The following 12 crystals that contain silver are shown with density of states near the Fermi level and mean nearest-neighbour distance. The calculations used PBEsol and were run in GPAW. The mean atomic mass comes from the chemical formula, not from the calculations.

| crystal | DOS within 0.2 eV of the Fermi level (states/eV per atom) | mean atomic mass (u) | mean nearest-neighbour distance (Å) |
|---|---|---|---|
| MgAgBi (half-Heusler) | 0.210 | 113.7 | 2.871 |
| CuAg2Sn (I-4m2) | 0.260 | 99.5 | 2.859 |
| MgAg2 (Cmcm) | 0.323 | 80.0 | 2.815 |
| AgPd (R-3m) | 0.477 | 107.1 | 2.794 |
| AlAg (CsCl type) | 0.454 | 67.4 | 2.760 |
| LuAgSi (P-62m) | 0.154 | 103.6 | 2.702 |
| Ag3Pt3Si2 (Pmmm) | 0.522 | 120.6 | 2.681 |
| NiCuAg2Sn2 (Immm) | 0.446 | 95.9 | 2.648 |
| CuAgRhRu (F-43m) | 1.460 | 93.8 | 2.625 |
| GaCu2Ag (F-43m) | 0.268 | 76.2 | 2.607 |
| Cs2KAgF6 (Fm-3m) | 1.029 | 52.7 | 2.358 |
| CaAgO2 (Cmme) | 0.183 | 45.0 | 2.190 |

Sorting these crystals by mean nearest-neighbour distance gives no clear order in density of states near the Fermi level. CuAgRhRu has the highest density of states near the Fermi level in the table, 1.460 states/eV per atom. LuAgSi has the lowest density of states near the Fermi level, 0.154 states/eV per atom. Calculations of this kind do not show whether all of these crystals can be made. Some exist only on paper.